## Crystals that contain arsenic: band gaps

The table lists the band gaps of 6 crystals that contain arsenic, calculated with WC+SOC in Elk 10.4.9. All structures were first relaxed with PBEsol, a method other than the one used here. The mean atomic mass follows from the formula alone and does not come from the calculations.

| crystal | structure | mean atomic mass (u) | band gap (eV) |
|---|---|---|---|
| InAs | wurtzite | 94.9 | 0.00 |
| InAs | zinc blende | 94.9 | 0.00 |
| Ga2SbAs | P-4m2 | 84.0 | 0.00 |
| GaAs | wurtzite | 72.3 | 0.15 |
| GaAs | zinc blende | 72.3 | 0.24 |
| Al2SbAs | P-4m2 | 62.7 | 0.44 |

On the whole, the mean atomic mass and the band gap move in opposite directions, with a higher mean atomic mass mostly matching a smaller band gap.